Substitution energy, maximum atomic spin moment and gap between filled and empty levels for a set of point defects in crystals that contain iron

What follows is a table of 10 point defects in crystals that contain iron with their substitution energy, maximum atomic spin moment and gap between filled and empty levels, each value calculated with r2SCAN in VASP.

<table>
<tr><th>crystal</th><th>crystal structure</th><th>defect</th><th>substitution energy (eV)</th><th>max. spin moment of an atom (μB)</th><th>gap between filled and empty levels (eV)</th></tr>
<tr><td>CrFeO3</td><td>R-3</td><td>Co-doped, cell of 40 atoms</td><td>1.3</td><td>4.006</td><td>0.0</td></tr>
<tr><td>BiFeO3</td><td>R3c</td><td>Pt-doped, cell of 40 atoms</td><td>3.9</td><td>3.962</td><td>0.0</td></tr>
<tr><td>LiLa2FeO6</td><td>R-3</td><td>Ca-doped, cell of 40 atoms</td><td>4.1</td><td>2.496</td><td>0.0</td></tr>
<tr><td>Ba2NbFeO6</td><td>Fm-3m</td><td>Sn-doped, cell of 40 atoms</td><td>5.8</td><td>4.118</td><td>0.0</td></tr>
<tr><td>FeBO3</td><td>R-3c</td><td>Mn-doped, cell of 40 atoms</td><td>-0.9</td><td>4.112</td><td>0.0</td></tr>
<tr><td>KFeSe2</td><td>C2/c</td><td>Mn-doped, cell of 32 atoms</td><td>-0.4</td><td>3.512</td><td>0.1</td></tr>
<tr><td>CsFeS2</td><td>Immm</td><td>N-doped, cell of 32 atoms</td><td>2.5</td><td>3.387</td><td>0.2</td></tr>
<tr><td>FeF3</td><td>R-3c</td><td>O-doped, cell of 32 atoms</td><td>3.0</td><td>4.327</td><td>0.6</td></tr>
<tr><td>CaFe2Si4O12</td><td>C2</td><td>N-doped, cell of 38 atoms</td><td>4.7</td><td>4.184</td><td>1.1</td></tr>
<tr><td>NaFeO2</td><td>P4_12_12</td><td>Ni-doped, cell of 32 atoms</td><td>2.1</td><td>3.808</td><td>1.5</td></tr>
</table>

In this set of crystals, knowing the gap between filled and empty levels tells you little about the maximum atomic spin moment.

The defect energies are for neutral defects, with atoms exchanged with the pure elements.